Table of density and volume per atom for crystals that contain aluminium

Below are 8 crystals that contain aluminium, each with its density and volume per atom as calculated with PBE in VASP. PBE tends to give slightly larger volumes than measured. The densities are then slightly too low.

| crystal | density (g/cm³) | volume per atom (Å³) |
|---|---|---|
| AlIn3Sb2 (P6/mmm) | 5.82 | 29.27 |
| Al3BSb2 (R-3m) | 4.89 | 18.99 |
| K2AlRu4 (P4mm) | 5.34 | 22.64 |
| Al3Sb2P (Cmmm) | 4.70 | 20.94 |
| Ti3Al (R-3m) | 4.28 | 16.55 |
| Li3Al3Mo (P3m1) | 2.84 | 16.49 |
| NaAl2O3 (P4mm) | 2.22 | 15.59 |
| BeAl3 (P-6m2) | 2.54 | 14.69 |

Crystals with a larger volume per atom mostly have a higher density too. Al3Sb2P and Al3BSb2 go against this. Al3Sb2P has the larger volume per atom, 20.94 Å³ to 18.99 Å³, while its density of 4.70 g/cm³ is lower than the 4.89 g/cm³ of Al3BSb2.

To get the density, divide the mean atomic mass by the volume per atom. In u and Å³, the factor 1.6605 turns this into g/cm³. The volume per atom of Ti3Al is 16.55 Å³, that of Li3Al3Mo 16.49 Å³, close to each other. Yet the density is 4.28 g/cm³ for Ti3Al and 2.84 g/cm³ for Li3Al3Mo. If we group by whether the crystals contain antimony, the 3 that do average 5.14 g/cm³ in density, and the others 3.44 g/cm³.